Volume per atom, bulk modulus and minimum optical phonon frequency for a set of crystals that contain scandium

This table gives the volume per atom, bulk modulus and minimum optical phonon frequency of 13 crystals that contain scandium, as obtained from PET-OMat-S calculations carried out in UPET. The mean atomic mass in the table is not a result of the calculations. It follows directly from the chemical formula.

```
crystal,volume per atom (Å³),mean atomic mass (u),bulk modulus (GPa),min. optical phonon at Γ (cm⁻¹)
ScAl2InN4 (R-3m),10.3,33.72,202.93,111
ScHfSn (P4/nmm),23.4,114.05,77.27,84
ScIn2N3 (Immm),12.6,52.77,168.43,126
ScVB2 (P2_1/m),11.0,29.38,165.94,185
Sc5RuN6 (P-3m1),11.2,34.16,208.39,98
Sc2AlGaN4 (C2/m),10.3,30.33,202.76,134
ScAlGaN3 (I4mm),10.0,30.61,209.53,99
Sc2GeTe (I-42d),32.4,72.54,43.37,34
Sc3BePS4 (P-43m),19.9,33.68,76.13,62
ScRu3C (Pm-3m),13.6,72.04,230.85,126
Sc2ZrAs2Se2 (Pmmm),22.8,69.85,82.86,31
Sc3Zn (Cu3Au type),21.4,50.06,55.70,123
ScIn2N3 (P-3m1),12.5,52.77,171.68,102
```

At the two ends of the range in bulk modulus are ScRu3C, with 230.85 GPa, and Sc2GeTe, with 43.37 GPa. Looking down the table, one sees that the bulk modulus mostly runs opposite to the volume per atom: crystals with a larger volume per atom usually have a lower bulk modulus. The trend does not hold for ScRu3C and ScVB2. Although ScRu3C has the larger volume per atom of the two (13.6 Å³ against 11.0 Å³), its bulk modulus is higher than that of ScVB2 (230.85 GPa against 165.94 GPa). For the 6 crystals that contain nitrogen, the mean bulk modulus comes to 193.95 GPa. The other crystals give a mean of 104.59 GPa.